We report the lattice parameter b and Fermi velocity of 10 crystals of space group Pmmm. The values were obtained from r2SCAN calculations in the unnamed code.

| crystal | b (Å) | mean Fermi velocity (×10⁵ m/s) |
|---|---|---|
| ZnAgPt2 | 3.6494 | 8.60 |
| Zn2NiPd | 3.2335 | 8.14 |
| HfTaSi2 | 3.7817 | 6.29 |
| HfWSiGe | 4.0458 | 5.67 |
| NiCu3 | 3.5125 | 5.00 |
| TiPtSi2 | 3.7693 | 4.94 |
| TiTaAl2 | 4.0765 | 4.65 |
| TiTaCu2 | 3.7966 | 3.98 |
| Ti2ZnSn | 4.0651 | 3.56 |
| HfPdWSi | 4.2039 | 3.45 |

ZnAgPt2 shows the highest Fermi velocity, 8.60 ×10⁵ m/s. At the other end, HfPdWSi has the lowest Fermi velocity, 3.45 ×10⁵ m/s. A higher Fermi velocity generally goes with a smaller lattice parameter b, although not in every case. A departure from this pattern appears for HfTaSi2 and NiCu3. The Fermi velocity is higher for HfTaSi2 (6.29 ×10⁵ m/s) than for NiCu3 (5.00 ×10⁵ m/s), yet the lattice parameter b is larger for HfTaSi2 (3.7817 Å) than for NiCu3 (3.5125 Å).